## Electron affinity and minimum direct gap of films that contain barium

The table below lists the electron affinity and minimum direct gap of 14 films that contain barium. I calculate all values with PBE in Quantum ESPRESSO.

```json
[
  {"crystal": "BaHfBiSb(11-20)", "crystal structure": "R3m", "film": "4.4 Å", "electron affinity (eV)": 3.19, "minimum direct gap (eV)": 0.801},
  {"crystal": "Ba3SrBi2(100)", "crystal structure": "Immm", "film": "5.3 Å", "electron affinity (eV)": 1.94, "minimum direct gap (eV)": 0.219},
  {"crystal": "Ba2CaMoO6(110)", "crystal structure": "Fm-3m", "film": "12.0 Å", "electron affinity (eV)": 2.85, "minimum direct gap (eV)": 2.217},
  {"crystal": "BaSr2CaO4(11-20)", "crystal structure": "–", "film": "8 Å, Ca at the surface", "electron affinity (eV)": 1.50, "minimum direct gap (eV)": 1.959},
  {"crystal": "BaS(110)", "crystal structure": "rock salt", "film": "13.7 Å", "electron affinity (eV)": 1.92, "minimum direct gap (eV)": 2.034},
  {"crystal": "BaO(110)", "crystal structure": "rock salt", "film": "11.9 Å", "electron affinity (eV)": 1.13, "minimum direct gap (eV)": 1.743},
  {"crystal": "Ba2SO(11-20)", "crystal structure": "P3m1", "film": "6.9 Å", "electron affinity (eV)": 1.74, "minimum direct gap (eV)": 2.053},
  {"crystal": "BaSrH4(101)", "crystal structure": "P4/mmm", "film": "7.1 Å", "electron affinity (eV)": 2.23, "minimum direct gap (eV)": 2.171},
  {"crystal": "BaSn2PbO6(100)", "crystal structure": "I-42m", "film": "8.8 Å", "electron affinity (eV)": 4.71, "minimum direct gap (eV)": 1.261},
  {"crystal": "Ba3BiN(10-10)", "crystal structure": "P6_3/mmc", "film": "13.5 Å", "electron affinity (eV)": 2.61, "minimum direct gap (eV)": 0.482},
  {"crystal": "BaSrZr2O6(100)", "crystal structure": "I-42m", "film": "8.8 Å", "electron affinity (eV)": 2.15, "minimum direct gap (eV)": 3.720},
  {"crystal": "Ba2S3(110)", "crystal structure": "I4_1md", "film": "4.3 Å", "electron affinity (eV)": 2.42, "minimum direct gap (eV)": 1.899},
  {"crystal": "Ba3Cd2As4(010)", "crystal structure": "C2/m", "film": "4.7 Å", "electron affinity (eV)": 2.46, "minimum direct gap (eV)": 0.375},
  {"crystal": "BaCuP(11-20)", "crystal structure": "P6_3/mmc", "film": "4.2 Å", "electron affinity (eV)": 1.92, "minimum direct gap (eV)": 0.839}
]
```

Sorting by electron affinity does not bring the minimum direct gap into any clear order in this set. The minimum direct gap is largest for BaSrZr2O6(100), at 3.720 eV, and smallest for Ba3SrBi2(100), at 0.219 eV.